**Lattice parameter c and density for a set of crystals of space group R-3c**

Listed below are the lattice parameter c and density of 16 crystals of space group R-3c. None of the values is taken from experiment: each was calculated with LDA, with CP2K 2026.2 used for the runs.

| crystal | c (Å) | density (g/cm³) |
|---|---|---|
| NaMoO3 | 13.27 | 5.0 |
| YGaO3 | 12.70 | 6.4 |
| ZrCdS3 | 17.13 | 4.6 |
| LaAlO3 | 12.96 | 6.7 |
| Ca3N2 | 16.35 | 2.8 |
| CdSeO3 | 15.52 | 5.7 |
| Sc2O3 | 13.96 | 4.1 |
| LaCuO3 | 12.98 | 7.5 |
| Ga2O3 | 13.36 | 6.5 |
| ScBS3 | 18.21 | 2.8 |
| ScBSe3 | 19.06 | 4.6 |
| Al2S3 | 16.16 | 3.0 |
| ZrHgS3 | 17.39 | 6.0 |
| CdGeO3 | 12.80 | 7.7 |
| NaBiO3 | 13.80 | 7.1 |
| LaGaO3 | 13.20 | 7.4 |

A tendency can be seen in the table: where the lattice parameter c is larger, the density is usually lower. An exception to this is found in ZrHgS3 and Sc2O3. The lattice parameter c of ZrHgS3 is larger (17.39 Å against 13.96 Å), yet its density is higher, at 6.0 g/cm³ compared with 4.1 g/cm³. A similar lattice parameter c does not guarantee a similar density. For NaMoO3 and LaGaO3, the lattice parameter c is 13.27 Å and 13.20 Å, but the density is 5.0 g/cm³ and 7.4 g/cm³.